For 12 crystals that contain cobalt, the volume per atom and density of states near the Fermi level were calculated with r2SCAN using the unnamed plane-wave code, and the results are collected in the table below.

```
crystal,structure,volume per atom (Å³),DOS within 0.2 eV of the Fermi level (states/eV per atom)
CoNi2Si6,I4/mmm,12.71,0.13
CoAg3,Cu3Au type,16.16,0.31
ZrCo2Si2,I4/mmm,13.28,0.44
TaAlCoIr,P4mm,13.64,0.56
Al2CoNi,P2_1,11.89,0.73
TaNbCo3Cu3,P-6m2,12.34,0.77
Ta2Co,I4/mcm,15.29,0.84
Th2CoAu3,P-6m2,22.18,0.84
CoCuW2,P4/mmm,13.35,0.90
CoMo2,I4/mcm,13.83,1.00
Cr3Co3Ir2,P-6m2,11.54,1.02
Ti3Co2Cu,P4/mmm,13.30,1.16
```

Of the crystals in the table, Ti3Co2Cu has the highest density of states near the Fermi level (1.16 states/eV per atom) and CoNi2Si6 the lowest density of states near the Fermi level (0.13 states/eV per atom). Knowing the density of states near the Fermi level of a crystal in this table tells us little about its volume per atom. The mean density of states near the Fermi level is 0.94 states/eV per atom among the 3 crystals that contain copper and 0.65 states/eV per atom among the remainder.